Calculated density of states near the Fermi level, degree of spin polarisation near the Fermi level, maximum atomic spin moment and Fermi velocity of crystals of two elements

We calculate the density of states near the Fermi level, degree of spin polarisation near the Fermi level, maximum atomic spin moment and Fermi velocity of 10 crystals of two elements with TPSS, using VASP, and collect the results in the table below. A relaxation with PBEsol provides the crystal structures for these calculations.

| crystal | DOS within 0.2 eV of the Fermi level (states/eV per atom) | degree of spin polarisation (%) | max. spin moment of an atom (μB) | mean Fermi velocity (×10⁵ m/s) |
|---|---|---|---|---|
| Ni3Pd (Pmmm) | 1.476 | 78.26 | 0.7 | 2.391 |
| NiPd (R-3m) | 1.331 | 74.97 | 0.8 | 3.120 |
| NiPd (P-3m1) | 1.800 | 73.55 | 0.8 | 2.181 |
| Ni2Cu (I4/mmm) | 1.265 | 69.94 | 0.5 | 2.463 |
| CoPd3 (Cu3Au type) | 1.565 | 68.36 | 2.1 | 2.547 |
| FeCo (R-3m) | 0.962 | 51.07 | 2.4 | 3.115 |
| FeNi (P4/mmm) | 0.610 | 36.48 | 2.6 | 4.871 |
| FePt3 (Cmmm) | 0.939 | 33.65 | 3.1 | 3.881 |
| VSe (NiAs type) | 0.591 | 31.01 | 1.9 | 3.256 |
| MnPt3 (Cu3Au type) | 0.743 | 23.78 | 3.7 | 4.222 |

The table shows a tendency for maximum atomic spin moment to fall where degree of spin polarisation near the Fermi level rises. The tendency does not hold for NiPd (R-3m) and Ni2Cu. With 74.97 % against 69.94 %, NiPd (R-3m) has the higher degree of spin polarisation near the Fermi level, yet its maximum atomic spin moment (0.8 μB) is larger than that of Ni2Cu (0.5 μB). Of all crystals in the table, MnPt3 has the largest maximum atomic spin moment (3.7 μB) and Ni2Cu the smallest (0.5 μB).